The table below lists the volume per atom and longitudinal speed of sound of 10 crystals of space group Cm, calculated with PET-MAD-S 1.6 in UPET 0.3.1.

\begin{tabular}{lrr}
\hline
crystal & volume per atom (Å³) & longitudinal speed of sound (km/s) \\
\hline
Zr2W3MoN6 & 10.800 & 6.48 \\
Al4SbAs2P & 23.832 & 5.66 \\
Ba3SrSi4N8 & 14.905 & 5.38 \\
Si3Ge7 & 21.989 & 5.36 \\
ZnAl3Ga4 & 18.922 & 4.98 \\
Si3Ge4Pb & 23.714 & 4.79 \\
Al4Ga2Sb5As & 28.209 & 4.49 \\
Mg4Te3S & 30.602 & 4.02 \\
Al2GaCd3Sb3Te3 & 32.059 & 3.67 \\
ZnCd3Te2SeS & 29.284 & 3.56 \\
\hline
\end{tabular}

Al2GaCd3Sb3Te3 shows the largest volume per atom in the table (32.059 Å³), while the smallest belongs to Zr2W3MoN6 (10.800 Å³). Where the volume per atom is larger, the longitudinal speed of sound is mostly lower. For Al4SbAs2P (volume per atom 23.832 Å³, longitudinal speed of sound 5.66 km/s) and ZnAl3Ga4 (volume per atom 18.922 Å³, longitudinal speed of sound 4.98 km/s), the tendency fails: the larger volume per atom belongs to Al4SbAs2P, yet its longitudinal speed of sound is higher. For the 3 crystals in the table that contain tellurium, the mean volume per atom comes to 30.648 Å³. The remaining crystals have a mean of 20.339 Å³.